**Crystals that contain molybdenum: calculated Poisson's ratio and maximum zone-centre phonon frequency without LO shift**

The values in this table were calculated, not taken from elsewhere: Poisson's ratio and maximum zone-centre phonon frequency without LO shift for 18 crystals that contain molybdenum, from MACE-MPA-0 runs in MACE 0.3.16.

```json
[
  {"crystal": "MoB4 (Immm)", "Poisson's ratio": 0.19, "max. phonon at Γ, no LO shift (cm⁻¹)": 829.4},
  {"crystal": "Hf2Nb2MoC5 (R-3m)", "Poisson's ratio": 0.26, "max. phonon at Γ, no LO shift (cm⁻¹)": 675.4},
  {"crystal": "VMo2N3 (P-6m2)", "Poisson's ratio": 0.30, "max. phonon at Γ, no LO shift (cm⁻¹)": 632.8},
  {"crystal": "Li5MoAs2N (P4/mmm)", "Poisson's ratio": 0.25, "max. phonon at Γ, no LO shift (cm⁻¹)": 622.4},
  {"crystal": "Nb4MoC2N3 (P-6m2)", "Poisson's ratio": 0.34, "max. phonon at Γ, no LO shift (cm⁻¹)": 594.7},
  {"crystal": "NbMoN2 (Imm2)", "Poisson's ratio": 0.32, "max. phonon at Γ, no LO shift (cm⁻¹)": 583.6},
  {"crystal": "TiCr2MoN4 (P2/m)", "Poisson's ratio": 0.34, "max. phonon at Γ, no LO shift (cm⁻¹)": 460.7},
  {"crystal": "MoAsP (Cmc2_1)", "Poisson's ratio": 0.25, "max. phonon at Γ, no LO shift (cm⁻¹)": 370.5},
  {"crystal": "RuMoSi4 (Cmme)", "Poisson's ratio": 0.28, "max. phonon at Γ, no LO shift (cm⁻¹)": 352.8},
  {"crystal": "ZrMoS2 (Pmm2)", "Poisson's ratio": 0.30, "max. phonon at Γ, no LO shift (cm⁻¹)": 307.2},
  {"crystal": "AlMo (Cmmm)", "Poisson's ratio": 0.34, "max. phonon at Γ, no LO shift (cm⁻¹)": 280.1},
  {"crystal": "Nb3Mo4 (C2/m)", "Poisson's ratio": 0.35, "max. phonon at Γ, no LO shift (cm⁻¹)": 242.4},
  {"crystal": "NbCu6Mo (P4/mmm)", "Poisson's ratio": 0.39, "max. phonon at Γ, no LO shift (cm⁻¹)": 232.5},
  {"crystal": "CuMo (P4/mmm)", "Poisson's ratio": 0.39, "max. phonon at Γ, no LO shift (cm⁻¹)": 225.2},
  {"crystal": "TaNbMo2 (Heusler)", "Poisson's ratio": 0.37, "max. phonon at Γ, no LO shift (cm⁻¹)": 217.4},
  {"crystal": "Ag3Ru3Mo2 (Amm2)", "Poisson's ratio": 0.36, "max. phonon at Γ, no LO shift (cm⁻¹)": 192.5},
  {"crystal": "CoRu5Mo2 (Amm2)", "Poisson's ratio": 0.28, "max. phonon at Γ, no LO shift (cm⁻¹)": 190.2},
  {"crystal": "Re3Mo (Pmm2)", "Poisson's ratio": 0.42, "max. phonon at Γ, no LO shift (cm⁻¹)": 139.6}
]
```

Crystals with a higher maximum zone-centre phonon frequency without LO shift mostly had a lower Poisson's ratio. Nb4MoC2N3 and CoRu5Mo2 did not fit this. The maximum zone-centre phonon frequency without LO shift of Nb4MoC2N3 was higher (594.7 cm⁻¹ against 190.2 cm⁻¹), but its Poisson's ratio was higher, 0.34 against 0.28. Of all the crystals in the table, Re3Mo came out with the highest Poisson's ratio, 0.42, while MoB4 came out with the lowest Poisson's ratio, 0.19.